## Point defects in crystals that contain cobalt: maximum atomic spin moment, maximum shift of a host atom and outward shift of the neighbours

Calculations with Quantum ESPRESSO 7.5 at the PBEsol level have now been completed for 7 point defects in crystals that contain cobalt, and the table gives their maximum atomic spin moment, maximum shift of a host atom and outward shift of the neighbours.

```
crystal   crystal structure                                                                               defect  max. spin moment of an atom (μB)  max. shift of a host atom (Å)  mean outward shift of neighbours (Å)
Zn2Co3O8             P6_3mc                                                         Co vacancy, cell of 25 atoms                             0.985                           0.27                                   0.2
Co3Au            Cu3Au type                                                  Au-on-Co antisite, cell of 32 atoms                             1.810                           0.11                                   0.1
NbCo3            Cu3Au type                                                         Nb vacancy, cell of 31 atoms                             1.137                           0.11                                  −0.1
Al4Co3Ir             P4/mmm                                    Al-on-Co antisite (site 3 of 3), cell of 32 atoms                             0.122                           0.10                                   0.1
Fe7Co                I4/mmm  Fe vacancy (site 1 of 3), −2.4% biaxial strain in the (001) plane, cell of 31 atoms                             2.523                           0.07                                  −0.1
CoPt                 P4/mmm                                                  Pt-on-Co antisite, cell of 32 atoms                             1.978                           0.05                                   0.0
AlFeCo2             Heusler                                                         Fe vacancy, cell of 31 atoms                             2.729                           0.04                                   0.0
```

As a rule, a larger maximum shift of a host atom goes along with a smaller maximum atomic spin moment in this table. For the Au-on-Co antisite in Co3Au and the Al-on-Co antisite in Al4Co3Ir, things go the other way: the Au-on-Co antisite in Co3Au leads in maximum shift of a host atom with 0.11 Å against 0.10 Å, but its maximum atomic spin moment is larger, at 1.810 μB compared with 0.122 μB. At 2.729 μB, the maximum atomic spin moment of the Fe vacancy in AlFeCo2 is the largest in the set, while the Al-on-Co antisite in Al4Co3Ir comes lowest with 0.122 μB.